Crystals that contain ruthenium: maximum atomic spin moments

For 12 crystals that contain ruthenium, the table reports the maximum atomic spin moments, computed at the LDA level in VASP 6.6.1. All calculations start from structures previously relaxed with PBEsol. The mean atomic mass is not a calculated result. It follows directly from the chemical formula.

```
crystal,max. spin moment of an atom (μB),mean atomic mass (u)
SrRuO3 (P4/mbm),1.0,47.34
CeRu2Si2 (I4/mmm),0.0,79.69
Ba2TiRuO6 (P4/mmm),0.0,51.96
CoRu3 (P-6m2),1.0,90.54
Co3RuSi3Ge (R3),0.2,54.34
NbVRu2O8 (Immm),0.3,39.50
CoRuSiGe (P2_1),0.0,65.18
Co7Ru (P4/mmm),1.6,64.20
FeRu2Pb (Heusler),3.0,116.30
Ce2AlRuO6 (P4/mmm),0.8,50.43
GaRu2 (P6_3/mmc),0.7,90.62
RuWO5 (I4mm),0.0,52.13
```

Averaged over the 3 crystals that contain silicon, the maximum atomic spin moment is 0.1 μB, while the remaining crystals average 0.9 μB. In this table, the maximum atomic spin moment and the mean atomic mass show no clear relation.